# Calculated values for crystals of three elements: elastic constant C11, mean nearest-neighbour distance and transverse speed of sound

Each of the 9 crystals of three elements in the table has been treated with EAM in LAMMPS, and the elastic constant C11, mean nearest-neighbour distance and transverse speed of sound given there are the results of these calculations.

```
crystal   structure  C11 (GPa)  mean nearest-neighbour distance (Å)  transverse speed of sound (km/s)
Ti2TaW3        P3m1      319.5                                 2.76                               2.5
CoNi2Pt         R3m      279.0                                 2.50                               2.2
CoNi3Pd4        R3m      252.0                                 2.60                               2.3
Fe3Ni3Pt        R3m      249.4                                 2.51                               2.1
Fe2CoPd         R3m      240.1                                 2.55                               2.3
Fe3Pd4Pt     I4/mmm      237.3                                 2.66                               2.3
NiCu2Pt      P4/mmm      229.3                                 2.52                               2.1
TiAlCu2      P4/mmm      130.1                                 2.69                               2.3
Al2CoCu2        R3m      124.9                                 2.59                               2.3
```

At the upper end of the mean nearest-neighbour distance values stands Ti2TaW3 with 2.76 Å. The lower end is held by CoNi2Pt, with 2.50 Å. Where the transverse speed of sound is higher, the mean nearest-neighbour distance is usually larger too. The tendency is not without exceptions. Thus CoNi2Pt has a higher transverse speed of sound than NiCu2Pt (2.2 km/s against 2.1 km/s), yet its mean nearest-neighbour distance is smaller: 2.50 Å compared with 2.52 Å.